**Results for crystals of space group Pm: density, mean nearest-neighbour distance and lattice parameter b**

We calculate the density, mean nearest-neighbour distance and lattice parameter b of 9 crystals of space group Pm with revTPSS, using VASP, and collect the values in the table below. We take the mean atomic mass from the formula, not from the calculations.

```
crystal      mean atomic mass (u)  density (g/cm³)  mean nearest-neighbour distance (Å)  b (Å)
Mg3CdO4                      31.2             3.96                               1.9996  3.342
Fe2CoNiB4                    34.1             7.37                               1.9480  2.968
TiV2WO8                      38.5             6.03                               1.9233  2.902
YSc4In3N8                    45.3             6.08                               2.2813  3.284
TiTa2WO8                     60.1             8.71                               1.9982  2.885
Si3Sn4C                      71.4             5.52                               2.2881  3.152
HfTa2NbV2C4                  78.3            10.74                               2.1373  3.103
Pd3Pt2IrGe3                 124.4            13.81                               2.4899  3.618
PdPtGe                      124.7            13.82                               2.5142  3.525
```

Of all entries, Pd3Pt2IrGe3 reaches the largest lattice parameter b (3.618 Å), while TiTa2WO8 shows the smallest (2.885 Å). Crystals with a larger mean nearest-neighbour distance mostly have a larger lattice parameter b as well.

The tendency does not hold between Si3Sn4C and Mg3CdO4: the mean nearest-neighbour distance is 2.2881 Å for Si3Sn4C and 1.9996 Å for Mg3CdO4, but the lattice parameter b is 3.152 Å for Si3Sn4C and 3.342 Å for Mg3CdO4, so Si3Sn4C has the smaller lattice parameter b. Among the 3 crystals that contain oxygen, the mean lattice parameter b is 3.043 Å, against 3.275 Å for all other entries.